Using SevenNet with SevenNet-l3i5, we calculated the maximum zone-centre phonon frequency without LO shift, volume per atom and minimum optical phonon frequency of 12 crystals that contain gallium. The results are tabulated here. Mean atomic masses follow directly from the chemical formulae and were not computed.

```
crystal    structure  max. phonon at Γ, no LO shift (cm⁻¹)  mean atomic mass (u)  volume per atom (Å³)  min. optical phonon at Γ (cm⁻¹)
LaYGa2O6       I-42m                                692.76                  46.3                  11.7                          -178.40
GaInO3           R3c                                604.04                  46.5                  11.5                           128.32
MgGaInS4         R3m                                367.76                  48.2                  22.1                            53.03
YGaInN3         I4mm                                657.57                  52.6                  12.9                          -240.75
LaGa2BiO6      I-42m                                665.70                  58.3                  12.0                          -165.73
LiGaTeS         P3m1                                306.81                  59.1                  21.1                           -57.47
AlGaFePd        P4mm                                342.70                  64.7                  13.2                           104.12
AlGaCoPd        P4mm                                304.12                  65.5                  13.4                            66.84
Li2GaIr        F-43m                                420.48                  69.0                  13.5                           181.26
Ga4SbAs2P        R3m                                319.54                  72.7                  24.3                            43.64
GaAlSb2       Pmn2_1                                276.65                  85.1                  29.9                            46.96
GaSbTe3         Immm                                127.32                 114.9                  30.3                           -42.61
```

A higher maximum zone-centre phonon frequency without LO shift mostly goes with a smaller volume per atom, though not in every case. This does not hold for MgGaInS4 and AlGaCoPd: MgGaInS4 has the higher maximum zone-centre phonon frequency without LO shift (367.76 cm⁻¹ against 304.12 cm⁻¹), but its volume per atom is larger (22.1 Å³ against 13.4 Å³). In the table below, imaginary phonon frequencies are listed as negative values. Their presence shows that the structure, as given, is not stable.